Screening of crystals that contain yttrium by formation energy and minimum direct gap

For this screening we calculated the formation energy and minimum direct gap of 13 crystals that contain yttrium using r2SCAN as implemented in VASP, and the results are collected in the table. Mean atomic masses are included for reference. They come from the formulas, not from the calculations.

```
crystal    structure  mean atomic mass (u)  formation energy (eV/atom)  minimum direct gap (eV)
YAlAs2          P3m1                  66.4                      -0.822                      1.8
Y2Al3N5         Immm                  32.9                      -1.339                      1.8
Y3Sc2BN6          Cm                  37.6                      -1.571                      1.0
YSc2Al3N6         Cm                  28.7                      -1.587                      1.7
YSc4GaN6        Cmmm                  35.2                      -1.750                      0.8
Na2YS2F         Cmmm                  36.3                      -2.229                      2.2
CsYBr2Cl2        R3m                  75.4                      -2.307                      4.6
Y2WO6           Cmce                  50.8                      -3.205                      0.9
YTaO4          P-4m2                  55.6                      -3.365                      3.3
Y4SiO8          C2/m                  39.4                      -3.520                      4.2
La2YSc3O9     P4/mmm                  43.0                      -3.590                      3.1
Y2TiSiO7          Cm                  33.3                      -3.597                      4.9
LaLuY2O6          Pm                  58.8                      -3.815                      4.5
```

On the whole, the minimum direct gap and the formation energy run against each other: where the minimum direct gap is larger, the formation energy tends to be lower. Not every crystal fits, though. YAlAs2 has a minimum direct gap of 1.8 eV against 0.8 eV for YSc4GaN6, but its formation energy, at -0.822 eV/atom, is higher than the -1.750 eV/atom of YSc4GaN6.

Averaged over the 4 crystals that contain nitrogen, the minimum direct gap is 1.3 eV. For the others it is 3.3 eV. Y2TiSiO7 stands out with the largest minimum direct gap in the table (4.9 eV), and YSc4GaN6 has the smallest minimum direct gap (0.8 eV). Calculations like these don't tell us whether all of these crystals can actually be made, and some of them exist only on paper.